**Mean nearest-neighbour distance and density of crystals that contain sulfur**

The table below lists mean nearest-neighbour distance and density for 16 crystals that contain sulfur. These are calculated values, obtained with r2SCAN+rVV10 using VASP. Keep in mind that the average atomic mass is simply worked out from the formula and involves no calculation of the crystal.

```
crystal	structure	mean nearest-neighbour distance (Å)	density (g/cm³)	mean atomic mass (u)
BeS	P-3m1	2.0865	2.157	21
CrPS4	C2/m	2.0995	2.897	35
Ni3S2	R32	2.2264	6.146	48
TiPtS4	P-3m1	2.4078	5.316	62
GaInS2	P-6m2	2.4295	4.332	62
TiS2	R3m	2.4381	3.196	37
TiPtSe2S2	P-3m1	2.4747	6.179	78
Zn4Te3S	Cm	2.4856	5.431	85
W2Se3S	Pmm2	2.4861	8.795	106
TaPtTe2S2	P2/m	2.5360	7.897	116
Mo2Te3S	Cm	2.5652	6.994	101
GaIn3Se3S	P3m1	2.5711	5.173	85
CdHgSeS	P3m1	2.5730	6.481	106
Hf4TeSe6S	P3m1	2.6340	7.216	112
PbS2	P6_3mc	2.6873	6.193	90
Sb2TeSeS	R3m	2.8750	5.734	96
```

The highest density in the table belongs to W2Se3S (8.795 g/cm³), and the lowest to BeS (2.157 g/cm³). If you compare mean atomic masses and densities, the crystals with the higher mean atomic masses mostly also have the higher densities. GaIn3Se3S and Ni3S2 are a case where the trend breaks. Although GaIn3Se3S has the higher mean atomic mass, at 85 u versus 48 u, its density is lower, at 5.173 g/cm³ versus 6.146 g/cm³. Although GaIn3Se3S has the heavier atoms, it is less dense than Ni3S2. This comes down to volume. Each atom in GaIn3Se3S occupies 27.411 Å³, compared with 12.980 Å³ in Ni3S2, and the larger volume more than offsets the higher mass. A similar case is Sb2TeSeS against TiPtSe2S2. The mean atomic mass of Sb2TeSeS is higher (96 u versus 78 u), but its density of 5.734 g/cm³ is lower than the 6.179 g/cm³ of TiPtSe2S2. Sb2TeSeS ends up less dense even though its atoms weigh more on average. They are simply spread out more, with a volume per atom of 27.927 Å³ against 20.827 Å³ for TiPtSe2S2. Because density is mean atomic mass over volume per atom, this is enough to put Sb2TeSeS below TiPtSe2S2.